### Crystals that contain yttrium: degree of spin polarisation near the Fermi level and net spin moment per atom

For 9 crystals that contain yttrium, the degree of spin polarisation near the Fermi level and net spin moment per atom were calculated with PBE, using Quantum ESPRESSO, and the results are collected in the following table. The geometries entering these calculations come from an earlier relaxation with PBEsol. The column with the mean atomic mass requires no calculation, since it is determined by the formula alone.

```
crystal,degree of spin polarisation (%),mean atomic mass (u),net moment per atom (μB)
Y2NiO4 (I4/mmm),55.46,42.93,0.053
Y2Ti2S3O3 (P-4m2),12.29,41.77,0.096
Y2Co2S3O3 (P-4m2),35.49,43.99,0.140
Y2Fe2S3O3 (P-4m2),60.79,43.37,0.433
YCoNi4 (Cmmm),61.57,63.77,0.463
Y2Cr2S3O3 (P-4m2),93.56,42.60,0.588
YMnSi (P4/nmm),42.91,57.31,0.615
Y2Mn2S3O3 (P-4m2),10.58,43.19,0.734
Y2MnFeO6 (P-6m2),40.29,38.46,0.823
```

The degree of spin polarisation near the Fermi level is highest for Y2Cr2S3O3, at 93.56 %, and lowest for Y2Mn2S3O3, at 10.58 %. Knowing the degree of spin polarisation near the Fermi level of a crystal in this table does not allow a reliable estimate of its mean atomic mass. The degree of spin polarisation near the Fermi level of Y2Fe2S3O3, 60.79 %, lies close to that of YCoNi4, 61.57 %. The mean atomic mass, however, is 43.37 u for Y2Fe2S3O3 and 63.77 u for YCoNi4.